Formation energy, density and volume per atom of crystals that contain antimony

Using VASP 6.6.1, the formation energy, density and volume per atom were calculated at the PBE+D3(BJ) level for 9 crystals that contain antimony, and the values are summarised in the following table.

\begin{tabular}{lrrr}
\hline
crystal & formation energy (eV/atom) & density (g/cm³) & volume per atom (Å³) \\
\hline
AuBiSbCl (P3m1) & 0.01 & 9.25 & 25.278 \\
Hg2Sb2Te5 (P-3m1) & -0.10 & 8.00 & 29.586 \\
Bi2Sb2Te5S (C2/m) & -0.20 & 7.07 & 31.295 \\
Bi3Sb4AsTe6Se6 (Pm) & -0.23 & 6.95 & 29.023 \\
Bi2Sb2Te3Se2S (Pm) & -0.25 & 6.89 & 29.728 \\
Ga2Sb2Te5Se (Pm) & -0.17 & 6.61 & 27.624 \\
Sb2S (P4/nmm) & 0.04 & 6.50 & 23.477 \\
Sb6Te8S (C2/m) & -0.14 & 6.46 & 30.549 \\
InBSb2 (R3) & 0.39 & 6.31 & 24.285 \\
\hline
\end{tabular}

Crystals with a higher formation energy generally have a smaller volume per atom. Sb6Te8S and Bi3Sb4AsTe6Se6 depart from this pattern: with −0.14 eV/atom against −0.23 eV/atom, Sb6Te8S has the higher formation energy, yet its volume per atom of 30.549 Å³ is larger than the 29.023 Å³ found for Bi3Sb4AsTe6Se6.